Poisson's ratio, Debye temperature and estimated Vickers hardness for a set of crystals that contain germanium

For 12 crystals that contain germanium, the Poisson's ratio, Debye temperature and estimated Vickers hardness were calculated with PET-OMAD-S, using UPET. The values are collected below.

| crystal | structure | Poisson's ratio | elastic Debye temperature (K) | estimated Vickers hardness (GPa) |
|---|---|---|---|---|
| Si3GeC2 | Imm2 | 0.2156 | 738.1 | 16.1 |
| Si4GeC | P-1 | 0.2455 | 585.4 | 10.1 |
| Si3Ge11 | Cm | 0.2470 | 351.1 | 6.4 |
| Si3Ge3SnC | P3m1 | 0.2512 | 407.9 | 7.6 |
| Si6Ge5Sn | Cm | 0.2658 | 369.4 | 6.0 |
| Si8GeSn | P1 | 0.2658 | 439.3 | 6.6 |
| Si9GeSnC | Cm | 0.2678 | 474.9 | 7.3 |
| Si3Ge3N8 | P3 | 0.2702 | 733.4 | 16.1 |
| Ge5Sn | I-4m2 | 0.2722 | 272.7 | 4.7 |
| Si5GeSn2 | P1 | 0.2781 | 344.7 | 5.3 |
| Si4Ge4SnC | R3m | 0.2999 | 349.0 | 5.4 |
| Si3Ge4Sn2C | Imm2 | 0.3462 | 281.9 | 4.0 |

As a tendency, the crystals with the higher estimated Vickers hardnesses are those with the lower Poisson's ratios, with some exceptions. One case against the tendency: Si3Ge3N8 has an estimated Vickers hardness of 16.1 GPa and Si3Ge11 one of 6.4 GPa, but the Poisson's ratio of Si3Ge3N8 (0.2702) is higher than that of Si3Ge11 (0.2470). The highest Poisson's ratio in the set belongs to Si3Ge4Sn2C at 0.3462, the lowest to Si3GeC2 at 0.2156. Whether every crystal listed here can actually be made is not something these calculations tell us. Some are known only on paper.